## Degree of spin polarisation near the Fermi level, net spin moment per atom and density of states near the Fermi level for a set of crystals of space group I4/mmm

We calculated the degree of spin polarisation near the Fermi level, net spin moment per atom and density of states near the Fermi level of 12 crystals of space group I4/mmm with LDA, using SIESTA, and collected the results in the table below. For the structures, we relied on a prior relaxation with PBE. The mean atomic mass is not a calculated result. It follows directly from the formula.

```
crystal   mean atomic mass (u)  degree of spin polarisation (%)  net moment per atom (μB)  DOS within 0.2 eV of the Fermi level (states/eV per atom)
Ti2CrN3                  31.63                                7                       0.3                                                       0.37
TiAl2Co                  40.19                               58                       0.3                                                       0.95
TiAl2Rh                  51.19                               70                       0.3                                                       0.99
HfCr2N3                  54.08                               41                       0.9                                                       0.48
MnNi4Cu3                 60.04                               14                       0.6                                                       0.97
TiAl2Ir                  73.51                               70                       0.3                                                       0.91
Ni2Pd                    74.60                               78                       0.5                                                       1.79
BaCo2As2                 81.01                               16                       0.2                                                       0.89
Mn2Au                   102.28                                4                       2.3                                                       0.75
Fe2PdPt                 103.30                               51                       1.7                                                       0.70
Ni2PdPt                 104.72                               64                       0.5                                                       1.63
Co2Au                   104.95                               65                       1.1                                                       0.92
```

As a rule of thumb for this table, the higher the density of states near the Fermi level, the higher the degree of spin polarisation near the Fermi level, although the trend is not strict. One exception is MnNi4Cu3 compared with TiAl2Ir: MnNi4Cu3 has the higher density of states near the Fermi level of the two (0.97 states/eV per atom against 0.91 states/eV per atom), yet its degree of spin polarisation near the Fermi level is lower (14 % against 70 %). Likewise, BaCo2As2 has a higher density of states near the Fermi level than Fe2PdPt (0.89 states/eV per atom vs. 0.70 states/eV per atom) but a degree of spin polarisation near the Fermi level that is lower (16 % vs. 51 %). Looking at the degree of spin polarisation near the Fermi level, Ni2Pd comes out on top with 78 %, and Mn2Au comes last with 4 %.